15 crystals that contain aluminium with their bulk modulus and volume per atom, calculated with PBEsol in Quantum ESPRESSO 7.5. Mean atomic mass follows from the formula, not from the calculations.

```
crystal              bulk modulus (GPa)  mean atomic mass (u)  volume per atom (Å³)
AlCuPt2 (P4/mmm)                 224.79                120.17                 13.57
AlHgSbSe (R3m)                    50.95                107.08                 28.82
AlBAsN (R3m)                     152.51                 31.68                 12.40
AlPt7 (Fm-3m)                    274.29                174.07                 14.77
ScAlAs2 (P3m1)                    62.97                 55.45                 25.36
Al2BP3 (Imm2)                    103.89                 26.28                 17.14
ZnAl2O4 (spinel)                 203.33                 26.19                  9.48
AlGaB2P4 (P-42m)                 115.71                 30.28                 15.56
BeAlNi2 (Heusler)                180.23                 38.35                 10.33
ScAl2GaN4 (R3m)                  239.30                 28.08                  9.29
Al2InAsP2 (P3m1)                  74.82                 50.94                 22.79
SrAl2 (cubic Laves)               51.72                 47.19                 22.89
AlInO2 (I4mm)                    111.02                 43.45                 14.97
Al2GaSb2P (Imm2)                  60.95                 66.36                 25.80
Al2O3 (R3m)                      222.94                 20.39                  9.06
```

Where bulk modulus is higher, volume per atom is mostly smaller. AlPt7 and ZnAl2O4 go against this. AlPt7 has the higher bulk modulus (274.29 GPa against 203.33 GPa) but a larger volume per atom (14.77 Å³ against 9.48 Å³). The highest bulk modulus belongs to AlPt7 at 274.29 GPa, the lowest bulk modulus to AlHgSbSe at 50.95 GPa. 4 crystals contain phosphorus. Their mean bulk modulus is 88.84 GPa, that of the others 161.28 GPa.